For 10 crystals of 5 elements, we calculated the volume per atom, density and Young's modulus with Stillinger-Weber in LAMMPS 22 Jul 2025, and the results are collected in the table below. From the formula alone, the mean atomic mass is fixed, so it is not a computed result. It should be kept in mind that calculations of this kind say nothing about whether all of these crystals can be made. Several exist only on paper.

| crystal | structure | mean atomic mass (u) | volume per atom (Å³) | density (g/cm³) | Young's modulus (GPa) |
|---|---|---|---|---|---|
| ZnHg3TeSe2S | Amm2 | 123.1 | 27.0 | 7.6 | 53.8 |
| ZnCd2Hg3Te3Se3 | Cm | 126.0 | 29.8 | 7.0 | 54.5 |
| Zn4Hg2Te4SeS | C2 | 107.0 | 27.6 | 6.4 | 55.8 |
| Zn2CdHgTe2Se2 | Pm | 107.1 | 28.1 | 6.3 | 61.4 |
| ZnCd2HgSe2S2 | Pm | 89.1 | 25.0 | 5.9 | 81.2 |
| Zn2Cd2Te2SeS | Amm2 | 90.2 | 27.2 | 5.5 | 70.6 |
| Zn2Cd2TeSe2S | R3m | 84.1 | 25.8 | 5.4 | 83.9 |
| Zn3Cd3Te2Se2S2 | Pc | 84.2 | 26.0 | 5.4 | 79.9 |
| Zn5CdTe2Se3S | Cm | 80.3 | 25.0 | 5.3 | 84.5 |
| Zn8Cd2TeSeS8 | Pm | 60.5 | 22.0 | 4.6 | 94.0 |

Across the table, mean atomic mass and volume per atom broadly rise together. For ZnHg3TeSe2S and Zn4Hg2Te4SeS, the trend does not hold: the mean atomic mass is 123.1 u for ZnHg3TeSe2S and 107.0 u for Zn4Hg2Te4SeS, whereas the volume per atom is 27.0 Å³ and 27.6 Å³, respectively, so the volume per atom of ZnHg3TeSe2S is smaller. The 5 crystals that contain mercury have a mean volume per atom of 27.5 Å³, compared with 25.2 Å³ for the rest. At 29.8 Å³, the volume per atom of ZnCd2Hg3Te3Se3 is the largest in the table. That of Zn8Cd2TeSeS8, 22.0 Å³, is the smallest.